# Table of gap between filled and empty levels and defect formation energy for point defects in crystals that contain cadmium

The table holds calculated gap between filled and empty levels and defect formation energy. It covers 9 point defects in crystals that contain cadmium. The method is PBEsol, and the program is VASP 6.6.1.

| crystal | crystal structure | defect | gap between filled and empty levels (eV) | defect formation energy (eV) |
|---|---|---|---|---|
| CdPb3Se3S | R3m | Pb-on-S antisite, cell of 32 atoms | 0.00 | 3.0 |
| CdZnS2 | P3m1 | Cd-on-Zn antisite, cell of 36 atoms | 1.32 | 0.3 |
| Cd4Te2SeS | Pm | Te vacancy (site 1 of 2), cell of 31 atoms | 0.60 | 1.7 |
| ZnCdSe2 | P-4m2 | Zn-on-Cd antisite, cell of 32 atoms | 0.73 | −0.2 |
| Cd5Te2SeS2 | R3m | Se-on-S antisite (site 1 of 2), cell of 30 atoms | 0.00 | 0.0 |
| Cd5HgS6 | P3m1 | S vacancy (site 1 of 6), cell of 35 atoms | 0.78 | 2.6 |
| Cd2HgSe3 | P3m1 | Cd-on-Hg antisite, cell of 24 atoms | 0.00 | −0.7 |
| MgIn4CdO8 | F-43m | O vacancy (next to 1 Cd and 3 In), cell of 27 atoms | 0.52 | 3.6 |
| MgCdSn2O6 | R3 | Cd vacancy, cell of 39 atoms | 0.00 | 5.7 |

No clear trend links gap between filled and empty levels and defect formation energy in these data. Only neutral defects are included. The reservoir for exchanged atoms is the pure elements.